# Calculated maximum shift of a host atom, defect formation energy and outward shift of the neighbours for point defects in crystals that contain tantalum

The table gives calculated maximum shift of a host atom, defect formation energy and outward shift of the neighbours for 16 point defects in crystals that contain tantalum. The calculations were done in the unnamed code at the r2SCAN level.

```
crystal,crystal structure,defect,max. shift of a host atom (Å),defect formation energy (eV),mean outward shift of neighbours (Å)
TaB,rock salt,"Ta vacancy, cell of 31 atoms",0.01,7.089,-0.015
TiTaAl2,C2/m,"Ti vacancy (next to 8 Al, 2 Ta and 2 Ti), cell of 35 atoms",0.04,2.370,-0.015
TaNbVN3,P-6,"V-on-Ta antisite, cell of 36 atoms",0.05,0.546,-0.037
TaRe,Cmmm,"Re vacancy, cell of 31 atoms",0.05,3.387,-0.013
TaMoN2,P-6,"Ta vacancy (3-fold site), cell of 35 atoms",0.07,2.219,-0.003
ZrTa2C3,P-3m1,"C vacancy (next to 3 Ta and 3 Zr), cell of 23 atoms",0.08,1.371,0.059
TaW5Mo2,Pm,"W vacancy (next to 2 Mo, 2 Ta and 4 W), cell of 31 atoms",0.09,4.143,-0.031
TaNbC2,P-6m2,"C vacancy (next to 2 Nb and 3 Ta), cell of 47 atoms",0.10,1.557,-0.018
Ta2NbN3,R32,"Ta vacancy, cell of 23 atoms",0.12,3.728,0.116
Ti2TaVSi4,Pmm2,"Ta-on-V antisite, cell of 32 atoms",0.14,0.069,0.067
SrTaO3,cubic perovskite,"Sr-on-Ta antisite, cell of 40 atoms",0.15,1.469,0.153
Zr5TaGe4,P4/m,"Zr vacancy (4-fold site), cell of 29 atoms",0.17,2.965,-0.031
TaNbO5,Immm,"O vacancy (site 1 of 5), cell of 41 atoms",0.28,5.499,0.104
Ba3TiTa2O9,P-3m1,"Ta vacancy, cell of 44 atoms",0.28,1.249,0.247
Ba2LaTaO6,R-3,"Ba vacancy, cell of 39 atoms",0.39,8.876,0.380
Ta5NbC3,Cm,"Nb-on-C antisite (next to 1 Nb and 5 Ta), cell of 36 atoms",0.66,9.534,0.290
```

The highest defect formation energy we found belongs to the Nb-on-C antisite in Ta5NbC3, at 9.534 eV. The lowest belongs to the Ta-on-V antisite in Ti2TaVSi4, at 0.069 eV. The outward shift of the neighbours and the defect formation energy do not seem to be connected in any clear way here.